**A table of crystals of four elements and their densities of states near the Fermi level**

For a first look at crystals of four elements, the table shows the densities of states near the Fermi level of 7 of them, as calculated with TM in VASP. A different method, r2SCAN, was used earlier to relax the crystal structures. You do not need a calculation for the mean atomic mass: it comes straight from the formula.

```
crystal,DOS within 0.2 eV of the Fermi level (states/eV per atom),mean atomic mass (u)
Al4CoNiRu2 (I4/mmm),0.489,53.5
ScInPdPt (F-43m),0.473,115.3
Sr2ZrTaO6 (I4/m),0.217,54.3
In2CdGeBi4 (I-42m),0.100,156.3
Co2CuPtO4 (P2/m),0.278,55.1
Al2Ni2Cu3Ag3 (Pm),0.534,68.6
Sr2ZrRuO6 (I4/m),0.276,46.4
```

Of all the crystals in the table, Al2Ni2Cu3Ag3 has the highest density of states near the Fermi level, 0.534 states/eV per atom, and In2CdGeBi4 has the lowest, 0.100 states/eV per atom. If you compare the density of states near the Fermi level with the mean atomic mass, no clear pattern shows up in this table. The 3 crystals that contain oxygen have a mean density of states near the Fermi level of 0.257 states/eV per atom. For the others, the mean is 0.399 states/eV per atom.